**Defect formation energy and maximum shift of a host atom for a set of silicon interstitials**

Using VASP and PBEsol, we calculated the defect formation energy and maximum shift of a host atom of 19 silicon interstitials, and the table that follows lists them for each crystal.

```
crystal   crystal structure                                                                    defect  defect formation energy (eV)  max. shift of a host atom (Å)
Y3Si2I                P-3m1                                         Si interstitial, cell of 25 atoms                         0.102                           2.30
CaSi2                  R-3m                                         Si interstitial, cell of 25 atoms                         2.505                           2.09
Si2GeO6                  C2                                         Si interstitial, cell of 37 atoms                         1.906                           2.09
Pt4Si3Ge             Pmc2_1                                         Si interstitial, cell of 33 atoms                         3.617                           1.64
LaRhSi3                I4mm                                         Si interstitial, cell of 26 atoms                         2.490                           1.06
MgSiN2               Pna2_1                                         Si interstitial, cell of 33 atoms                         7.743                           0.94
HfTaSi2                R-3m                                         Si interstitial, cell of 29 atoms                         0.790                           0.94
WSiC2                P6_3mc                                         Si interstitial, cell of 33 atoms                         1.016                           0.71
Si2N2O               Cmc2_1                                         Si interstitial, cell of 31 atoms                         5.079                           0.59
HfSiS                P4/nmm  Si interstitial, −1% biaxial strain in the (001) plane, cell of 25 atoms                         5.475                           0.32
HfTi3Si4                 Pm                                         Si interstitial, cell of 33 atoms                         3.542                           0.31
MoSiC2                  R3m                                         Si interstitial, cell of 29 atoms                         0.520                           0.28
Si5GeN8                  Pm                                         Si interstitial, cell of 29 atoms                         5.693                           0.27
SiC                    P3m1                                         Si interstitial, cell of 41 atoms                         9.010                           0.19
Si4Ge5Sn              I-4m2                                         Si interstitial, cell of 31 atoms                         3.221                           0.17
Pt2Si                I4/mmm                                         Si interstitial, cell of 25 atoms                         2.140                           0.14
CoNiSi4              P4/mmm  Si interstitial, −1% biaxial strain in the (001) plane, cell of 25 atoms                         4.213                           0.11
Si3Sn                 P-4m2                                         Si interstitial, cell of 33 atoms                         2.635                           0.08
Mg2Si          antifluorite                                         Si interstitial, cell of 25 atoms                         1.735                           0.08
```

For this set of crystals, the defect formation energy neither rises nor falls in any recognisable way with the maximum shift of a host atom.

Each defect is neutral, and its energy is given relative to atoms exchanged with the pure elements.